Results for crystals that contain chromium: band gap on the k-point mesh and maximum atomic spin moment

We calculated the band gap on the k-point mesh and maximum atomic spin moment of 10 crystals that contain chromium with r2SCAN, using VASP 6.6.1, and the results are given below. All structures had first been relaxed with PBE+U. A gap below 0.1 eV counts as zero.

```
crystal	gap on the k-point mesh (eV)	max. spin moment of an atom (μB)
Li3CrFe2O6 (C2/m)	1.03	4.1
CrAlNiO4 (Imma)	1.63	2.9
KTiCr2F11 (C2/m)	1.49	2.9
Ca2CrSbO5 (Ima2)	0.68	2.8
NaLiCr3O7 (Pm)	0.00	2.7
ScCrAgO4 (Imma)	0.00	2.5
TiCrO3F2 (Cmcm)	0.00	2.4
NaCrOF3 (P2_1)	0.62	2.3
Rb2VCrF10 (Pmc2_1)	0.00	2.0
MgCrCuO4 (Pnma)	0.00	1.6
```

Where the band gap on the k-point mesh was larger, the maximum atomic spin moment was usually larger too. This did not hold for NaCrOF3 and NaLiCr3O7. NaCrOF3 had a larger band gap on the k-point mesh (0.62 eV, against 0.00 eV for NaLiCr3O7), and yet its maximum atomic spin moment was smaller: 2.3 μB against 2.7 μB.